### Single layers that contain sulfur: in-plane Young's modulus and mean nearest-neighbour distance

For each of 14 single layers that contain sulfur, the table gives in-plane Young's modulus and mean nearest-neighbour distance. Values are results of r2SCAN calculations carried out with VASP.

\begin{tabular}{lrr}
\hline
crystal & in-plane Young's modulus (N/m) & mean nearest-neighbour distance (Å) \\
\hline
NbS2Cl2 & 56.96 & 2.33 \\
NbS2Br2 & 49.50 & 2.39 \\
MoS2 & 132.32 & 2.41 \\
WS2 & 148.25 & 2.41 \\
Mo2SeS3 & 126.01 & 2.42 \\
PtSeS & 80.74 & 2.43 \\
MoSeS & 120.80 & 2.45 \\
Mo2Se3S & 115.30 & 2.47 \\
NbS2I2 & 41.75 & 2.49 \\
NbSeS & 90.29 & 2.52 \\
InS & 60.04 & 2.53 \\
ZrS2 & 79.05 & 2.57 \\
SnS2 & 74.60 & 2.57 \\
ZrSeS & 73.62 & 2.61 \\
\hline
\end{tabular}

No clear dependence of the mean nearest-neighbour distance on the in-plane Young's modulus can be read from the table. WS2 has the highest in-plane Young's modulus in this set (148.25 N/m). The lowest value is that of NbS2I2 (41.75 N/m).